Computed maximum zone-centre phonon frequency without LO shift, Young's modulus, mean nearest-neighbour distance and bulk modulus of crystals of space group Cmmm

For 13 crystals of space group Cmmm, the maximum zone-centre phonon frequency without LO shift, Young's modulus, mean nearest-neighbour distance and bulk modulus were calculated at the SevenNet-0 level in SevenNet 0.13.0. The results are tabulated below.

| crystal | max. phonon at Γ, no LO shift (cm⁻¹) | Young's modulus (GPa) | mean nearest-neighbour distance (Å) | bulk modulus (GPa) |
|---|---|---|---|---|
| V5Au | 256.55 | 88 | 2.517 | 189.1 |
| VFeNi6 | 282.29 | 158 | 2.489 | 164.1 |
| Al4CoNiIr2 | 376.42 | 112 | 2.527 | 210.8 |
| MgTa2O6 | 842.33 | 208 | 1.967 | 169.2 |
| Al6CoNiRu4 | 329.56 | 146 | 2.542 | 169.3 |
| Nb2VW3 | 222.25 | 116 | 2.675 | 248.8 |
| NbSnO4 | 653.05 | 178 | 2.068 | 182.4 |
| HfGe2SnO8 | 778.81 | 266 | 1.951 | 199.4 |
| MnCo2Pt5 | 184.60 | 137 | 2.707 | 212.3 |
| GaFeCo2 | 247.86 | 117 | 2.465 | 170.9 |
| SiGeSn2O8 | 792.81 | 279 | 1.885 | 216.8 |
| Nb2CuRu | 215.03 | 82 | 2.781 | 159.0 |
| MnFe2Ni2Pt3 | 218.95 | 112 | 2.601 | 74.1 |

The mean nearest-neighbour distance ranged from 1.885 Å for SiGeSn2O8 to 2.781 Å for Nb2CuRu. A larger mean nearest-neighbour distance mostly went together with a lower maximum zone-centre phonon frequency without LO shift. Al4CoNiIr2 and GaFeCo2 went against this trend. Al4CoNiIr2 had the larger mean nearest-neighbour distance of the two (2.527 Å against 2.465 Å), yet its maximum zone-centre phonon frequency without LO shift was higher: 376.42 cm⁻¹ against 247.86 cm⁻¹.